# Table of crystals of three elements with their maximum zone-centre phonon frequency without LO shift and elastic constant C12

Calculations with WC, run in SIESTA 5.4.2, provide the maximum zone-centre phonon frequency without LO shift and elastic constant C12 of the 12 crystals of three elements in the table below.

| crystal | max. phonon at Γ, no LO shift (cm⁻¹) | C12 (GPa) |
|---|---|---|
| BaLi2O2 (I4_1/amd) | 740.32 | 23.65 |
| TlCuTe2 (P-4m2) | 178.37 | 27.27 |
| NaAuCl2 (P4/mmm) | 234.72 | 54.53 |
| Zr2N2O (I4/mmm) | 763.30 | 134.17 |
| Sr2AsBr (R-3m) | 159.64 | 19.60 |
| ZnHgS2 (P6_3mc) | 339.95 | 52.42 |
| ZrRuTe (half-Heusler) | 214.22 | 107.15 |
| HgPb2Te3 (P-3m1) | 117.56 | 45.84 |
| VFeSb (half-Heusler) | 284.53 | 105.92 |
| CaPbF4 (R-3m) | 330.52 | 66.85 |
| MgHgO2 (R-3m) | 654.62 | 47.70 |
| Li4AsH (I4_1/a) | 956.43 | 23.35 |

The lowest elastic constant C12 belongs to Sr2AsBr (19.60 GPa), the highest elastic constant C12 to Zr2N2O (134.17 GPa). We find no clear pattern between the elastic constant C12 and the maximum zone-centre phonon frequency without LO shift in these crystals.